**Band gaps of crystals of two elements**

We calculated the band gaps of 9 crystals of two elements with HSE06. The runs were done in VASP. The table shows the results. The geometries used here were relaxed with another method, r2SCAN+rVV10. Mean atomic mass is fixed by the formula. It is not an output of the calculations.

```
crystal   structure  mean atomic mass (u)  band gap (eV)
MoTe2        P6_3mc                117.05          1.312
GeTe           P3m1                100.11          0.000
GeTe       wurtzite                100.11          0.607
SnSe         Cmc2_1                 98.84          0.956
MoS2            R3m                 53.36          1.447
GeS            Pnma                 52.34          1.727
MgO          P4/mmm                 20.15          3.316
GeH4     P2_12_12_1                 15.33          7.210
BN              R3m                 12.41          5.390
```

Crystals with a higher mean atomic mass mostly have a smaller band gap. MoTe2 is an exception. Its mean atomic mass is higher than that of GeTe (P3m1) (117.05 u against 100.11 u). But its band gap is larger: 1.312 eV against 0.000 eV.

The band gap ranges from 0.000 eV for GeTe (P3m1) to 7.210 eV for GeH4. Split the table into the 3 crystals that contain tellurium and the rest. The mean band gap is 0.640 eV for the first group and 3.341 eV for the second.